This section turns to 10 crystals that contain titanium, whose formation energy, density and mean nearest-neighbour distance were computed with PBE as implemented in VASP 6.6.1 and are listed in the table that follows. Whereas the other quantities were calculated, the mean atomic mass is obtained directly from the formula of each crystal.

| crystal | structure | formation energy (eV/atom) | density (g/cm³) | mean atomic mass (u) | mean nearest-neighbour distance (Å) |
|---|---|---|---|---|---|
| Hf3TiO8 | P-4m2 | -3.338 | 9.0 | 59.3 | 2.0241 |
| TiSnPb2O6 | Fm-3m | -1.833 | 8.5 | 67.7 | 2.1614 |
| Ti2NbGe6 | C222 | -0.397 | 7.1 | 69.4 | 2.6802 |
| TiTaO4 | I4_1md | -2.875 | 7.0 | 48.8 | 2.0025 |
| TiNbN | Pmn2_1 | -1.145 | 6.6 | 51.6 | 2.1013 |
| Ti3Ag | Imm2 | 0.082 | 6.0 | 62.9 | 2.8034 |
| Ba2SrTi3O9 | Pmm2 | -3.115 | 5.5 | 43.3 | 2.0817 |
| Ti4Al4NiCu3 | Pm | -0.337 | 5.2 | 45.7 | 2.5483 |
| TiPtP2Cl2 | P2/m | -0.364 | 5.2 | 62.6 | 2.3166 |
| Ti6AlSiC4 | P-6m2 | -0.848 | 4.3 | 32.5 | 2.2212 |

In most cases, a crystal whose formation energy is higher than that of another also has the larger mean nearest-neighbour distance of the two, though some pairs depart from this pattern. The comparison between TiTaO4 and Hf3TiO8 does not fit this picture. The formation energy of TiTaO4 is -2.875 eV/atom, higher than the -3.338 eV/atom of Hf3TiO8, but the mean nearest-neighbour distance of TiTaO4 is smaller, at 2.0025 Å compared with 2.0241 Å.